Calculations with r2SCAN in VASP yield the change in volume per atom, substitution energy, density of states near the Fermi level and distance to the site's neighbours for 6 point defects in crystals that contain palladium. These values make up the table.

| crystal | crystal structure | defect | change in volume (%) | substitution energy (eV) | DOS within 0.4 eV of the Fermi level (states/eV per atom) | mean distance to neighbours (Å) |
|---|---|---|---|---|---|---|
| PdTe | NiAs type | Ag-doped, cell of 32 atoms | 1.005 | 0.7 | 0.499 | 2.90 |
| CaPd2Ge2 | I4/mmm | Hf-doped, cell of 25 atoms | -2.569 | 1.6 | 0.493 | 3.24 |
| PdTe2 | CdI2 type | Br-doped, cell of 27 atoms | 0.602 | -0.1 | 0.453 | 2.78 |
| NiPdSi | P-62m | Sb-doped, cell of 27 atoms | 3.319 | 1.9 | 0.226 | 2.50 |
| SrPd2Ge2 | I4/mmm | Y-doped, cell of 25 atoms | -2.019 | -0.3 | 0.517 | 3.38 |
| FePdSi4 | R-3m | Ni-doped, cell of 24 atoms | -3.288 | -0.2 | 0.415 | 2.34 |

The density of states near the Fermi level ranges from 0.226 states/eV per atom for Sb-doped NiPdSi to 0.517 states/eV per atom for Y-doped SrPd2Ge2. On the whole, the crystals with the larger distance to the site's neighbours are also those with the higher density of states near the Fermi level. One exception is Hf-doped CaPd2Ge2. Its distance to the site's neighbours of 3.24 Å exceeds the 2.90 Å of Ag-doped PdTe, but its density of states near the Fermi level (0.493 states/eV per atom) is lower than that of Ag-doped PdTe (0.499 states/eV per atom).